# Mean nearest-neighbour distance and formation energy for a set of crystals of space group Amm2

This table holds the mean nearest-neighbour distance and formation energy of 13 crystals of space group Amm2. All values were computed in VASP 6.6.1 at the r2SCAN level.

| crystal | mean nearest-neighbour distance (Å) | formation energy (eV/atom) |
|---|---|---|
| Sr2HfTiO6 | 2.0907 | -3.5956 |
| MgHf4ZnO10 | 2.0069 | -3.4745 |
| Ba2TiSnO6 | 2.1355 | -2.9548 |
| Ba3CdO4 | 2.4697 | -2.3436 |
| ZrNbGe2O6 | 1.9253 | -2.2221 |
| Ti2NbCN2 | 2.1362 | -1.4919 |
| Cs2Ag4BrCl5 | 2.7508 | -1.1427 |
| TaNbMo2P4 | 2.4756 | -0.8497 |
| Ni3PdIr2Si3 | 2.3090 | -0.5628 |
| Ga3InAsN3 | 2.0330 | -0.3025 |
| In4Au4SnSb3 | 2.8632 | -0.1191 |
| Mg6AgSb | 2.9308 | -0.0864 |
| WSiGe | 2.6153 | -0.0610 |

The formation energy and the mean nearest-neighbour distance tend to go together. A higher formation energy usually comes with a larger mean nearest-neighbour distance. One case against the tendency: Ga3InAsN3 has a formation energy of -0.3025 eV/atom and Ba3CdO4 one of -2.3436 eV/atom, but the mean nearest-neighbour distance of Ga3InAsN3 (2.0330 Å) is smaller than that of Ba3CdO4 (2.4697 Å). The same holds for ZrNbGe2O6 against Sr2HfTiO6. With -2.2221 eV/atom, the formation energy of ZrNbGe2O6 is higher than that of Sr2HfTiO6 (-3.5956 eV/atom), and still the mean nearest-neighbour distance of ZrNbGe2O6, 1.9253 Å, is smaller than that of Sr2HfTiO6, 2.0907 Å.